Calculated outward shift of the neighbours and maximum shift of a host atom of aluminium vacancies in crystals that contain arsenic

Listed below are 11 aluminium vacancies in crystals that contain arsenic with their outward shift of the neighbours and maximum shift of a host atom. All values were computed with PBE using VASP 6.6.1.

| crystal | crystal structure | defect | mean outward shift of neighbours (Å) | max. shift of a host atom (Å) |
|---|---|---|---|---|
| Al5InAs3P3 | Cm | Al vacancy (site 1 of 5), cell of 23 atoms | 0.2 | 0.86 |
| Al4SbAs3 | Amm2 | Al vacancy (next to 4 As), cell of 31 atoms | -0.1 | 0.12 |
| AlInSbAs | Pmm2 | Al vacancy, cell of 31 atoms | -0.3 | 0.46 |
| Al4GaSbAs4 | R3m | Al vacancy (site 2 of 4), cell of 29 atoms | -0.2 | 0.49 |
| Al3Sb2As | P3m1 | Al vacancy (site 3 of 6), cell of 47 atoms | -0.2 | 0.26 |
| AlGa2As3 | Cm | Al vacancy (site 1 of 2), cell of 23 atoms | -0.1 | 0.15 |
| Al3Ga2As3P2 | Cm | Al vacancy (site 2 of 3), cell of 29 atoms | -0.1 | 0.20 |
| Al4SbAs2P | P3m1 | Al vacancy (next to 4 As), cell of 31 atoms | -0.1 | 0.16 |
| Al4InAs2P3 | R3m | Al vacancy (site 1 of 4), cell of 39 atoms | 0.0 | 0.35 |
| Al5As4P | R3m | Al vacancy (site 4 of 5), cell of 29 atoms | -0.2 | 0.18 |
| Al3In3SbAs5 | Cm | Al vacancy (site 2 of 3), cell of 35 atoms | -0.3 | 0.44 |

The maximum shift of a host atom ranges from 0.12 Å for the Al vacancy in Al4SbAs3 to 0.86 Å for the Al vacancy in Al5InAs3P3. No clear relation between outward shift of the neighbours and maximum shift of a host atom is apparent in this table. Dividing the table by whether the crystals contain indium gives 4 crystals with a mean maximum shift of a host atom of 0.53 Å and a remainder with a mean of 0.22 Å.